Crystals of space group R-3: calculated minimum direct gaps

Calculations with HSE03 in VASP supplied the minimum direct gaps shown here for 7 crystals of space group R-3. Structures used here were relaxed beforehand with PBEsol. Unlike the other columns, the mean atomic mass comes directly from the formula, not from calculation.

| crystal | mean atomic mass (u) | minimum direct gap (eV) |
|---|---|---|
| Ba2TaBiO6 | 76.06 | 3.40 |
| La2TiZnO6 | 48.71 | 4.47 |
| MgTiO3 | 24.03 | 4.98 |
| ZnSiO3 | 28.29 | 5.81 |
| Al3GaO6 | 24.67 | 6.42 |
| YAl3O6 | 26.58 | 6.48 |
| ScAl3O6 | 22.19 | 6.91 |

At 6.91 eV, the minimum direct gap of ScAl3O6 is the largest listed. Ba2TaBiO6 sits at the other end with 3.40 eV. Sorting by minimum direct gap shows a tendency: the larger the minimum direct gap, the lower the mean atomic mass, with some departures. YAl3O6 and MgTiO3 run against this tendency: YAl3O6 has the larger minimum direct gap of the two (6.48 eV against 4.98 eV), yet its mean atomic mass is higher (26.58 u against 24.03 u).